# Crystals of space group P2_13, calculated mean nearest-neighbour distance, bulk modulus and elastic constant C11

The 14 crystals of space group P2_13 in the table come with their mean nearest-neighbour distance, bulk modulus and elastic constant C11. These are PET-OMat-S results from UPET.

```
crystal,mean nearest-neighbour distance (Å),bulk modulus (GPa),C11 (GPa)
FeSi,2.2655,218.0,379.99
CoSi,2.3065,217.9,361.66
IrSi,2.4672,236.8,339.43
MnSi,2.2897,155.0,317.93
RhSi,2.4991,212.4,303.10
AlPt,2.6244,183.2,286.72
RuSi,2.3828,191.6,260.13
OsSi,2.3723,205.7,233.29
BeAu,2.4903,144.0,227.89
CoGe,2.3786,146.7,220.64
NiSi,2.3605,179.5,217.94
PdSi,2.5863,138.3,150.30
AuSnSb,2.7966,72.3,95.62
BaPtBi,2.9149,47.0,60.25
```

On the whole, the bulk modulus is higher in crystals whose elastic constant C11 is higher. Compare MnSi (elastic constant C11 317.93 GPa, bulk modulus 155.0 GPa) with OsSi (elastic constant C11 233.29 GPa, bulk modulus 205.7 GPa). Here the crystal with the higher elastic constant C11 has the lower bulk modulus. Of all entries, FeSi has the highest elastic constant C11, 379.99 GPa. BaPtBi has the lowest one, 60.25 GPa.